**The mean nearest-neighbour distance and density of crystals of space group P4/mmm that contain phosphorus**

For 12 crystals of space group P4/mmm that contain phosphorus I calculated the mean nearest-neighbour distance and density with PBEsol, using VASP 6.6.1, and the following table sets out the results. Unlike the other values, the mean atomic mass follows from the chemical formula and not from the calculations.

| crystal | mean nearest-neighbour distance (Å) | density (g/cm³) | mean atomic mass (u) |
|---|---|---|---|
| Al2AsP | 2.5713 | 3.9 | 39.96 |
| Pb2BiPO6 | 2.0809 | 8.9 | 75.03 |
| Sn2AsP | 2.8088 | 6.4 | 85.83 |
| ZrZn4As2P2 | 2.4563 | 5.4 | 62.73 |
| RbMg4As2P | 2.7644 | 3.0 | 45.44 |
| HfNbPC | 2.4133 | 9.2 | 78.60 |
| Y2PBr3 | 2.7726 | 4.3 | 74.75 |
| Y2PBr2Cl | 2.7464 | 4.0 | 67.34 |
| ZrZn4Bi2P2 | 2.5220 | 7.0 | 92.52 |
| MgZn5P | 2.6022 | 5.7 | 54.60 |
| ZrZn4Sb2P2 | 2.5071 | 5.7 | 73.13 |
| AlInP2 | 2.6314 | 4.6 | 50.94 |

At one end of the range in density stands HfNbPC with 9.2 g/cm³, at the other RbMg4As2P with 3.0 g/cm³. Where the mean atomic mass is higher, the density is mostly higher as well.

I would point to Y2PBr3 and MgZn5P as a case that goes against this. Although Y2PBr3 has the higher mean atomic mass (74.75 u, compared with 54.60 u), its density (4.3 g/cm³) is lower than that of MgZn5P (5.7 g/cm³). Density is mass over volume per atom, so Y2PBr3 can be less dense than MgZn5P with heavier atoms only because each atom takes more room, at 28.8 Å³ against 15.9 Å³.

These calculations do not tell me whether all of these crystals can be made, and some of them exist only on paper.